**Data on mean nearest-neighbour distance, effective hole mass and formation energy for crystals of space group Cm**

Listed below are 11 crystals of space group Cm with their mean nearest-neighbour distance, effective hole mass and formation energy, all calculated with PBE in Quantum ESPRESSO.

```
crystal     mean nearest-neighbour distance (Å)  hole mass (mₑ)  formation energy (eV/atom)
LuAlGa2O6                                1.8709             2.9                     -2.5304
ZrTiPb2O6                                2.0238             0.6                     -2.3623
Ba3PbS2O10                               1.8224             2.4                     -2.1193
MgZn3O4                                  1.9932             0.7                     -1.7235
MgZn4CdO6                                2.0108             0.5                     -1.5340
YSc2Al2N5                                2.1109             0.4                     -1.4264
Sc4AlInN6                                2.2022             0.5                     -1.3524
Sc3AlInN5                                2.1475             0.5                     -1.2451
YAlGaN3                                  1.9815             1.2                     -1.0909
CoH4BrClO2                               1.3895             3.6                     -0.8321
Zn2CdSe2S                                2.4413             0.2                     -0.6881
```

Effective hole mass and mean nearest-neighbour distance tend to move in opposite directions here: where the effective hole mass is larger, the mean nearest-neighbour distance is usually smaller. For Sc4AlInN6 (effective hole mass 0.5 mₑ, mean nearest-neighbour distance 2.2022 Å) and YSc2Al2N5 (effective hole mass 0.4 mₑ, mean nearest-neighbour distance 2.1109 Å), the tendency fails: the larger effective hole mass belongs to Sc4AlInN6, yet its mean nearest-neighbour distance is larger.

Values of effective hole mass range from 0.2 mₑ for Zn2CdSe2S up to 3.6 mₑ for CoH4BrClO2. The 6 crystals that contain oxygen have a mean effective hole mass of 1.8 mₑ, the others one of 0.6 mₑ. Calculations like these say nothing about whether all the crystals can be made. Some of them exist only on paper.